For 9 crystals of three elements, density and volume per atom were calculated with PBE, using VASP. The results are collected below. Mean atomic masses are taken from the formulas, not from the calculations.

```
crystal,mean atomic mass (u),density (g/cm³),volume per atom (Å³)
Sc3BN2 (P4mm),28.9,2.88,16.7
Mg5NiS6 (P-31m),31.0,2.98,17.3
Ti2NiSi3 (Pmmn),39.8,4.77,13.8
AgPbF4 (P6/mmm),65.2,7.78,13.9
NbWS4 (P4/mmm),67.5,6.39,17.6
LaRhS3 (cubic perovskite),67.6,3.42,32.8
ZnCd3O (P4mm),83.7,6.82,20.4
TbW2Si3 (Cmmm),101.8,9.90,17.1
LiW6S (Fm-3m),142.8,15.32,15.5
```

LiW6S and Sc3BN2 mark the two ends of the range in density, with 15.32 g/cm³ and 2.88 g/cm³. Mean atomic mass and density mostly change together, with higher mean atomic masses going along with higher densities. Compare LaRhS3 and AgPbF4. With 67.6 u, the mean atomic mass of LaRhS3 is higher than the 65.2 u of AgPbF4, yet its density, 3.42 g/cm³, is lower than 7.78 g/cm³. The lower density of LaRhS3 comes from the room its atoms take up. Each occupies 32.8 Å³ on average, against 13.9 Å³ in AgPbF4. This more than offsets the heavier atoms of LaRhS3, because density is mean atomic mass over volume per atom. The mean density is 10.54 g/cm³ among the 3 crystals that contain tungsten and 4.78 g/cm³ among the others.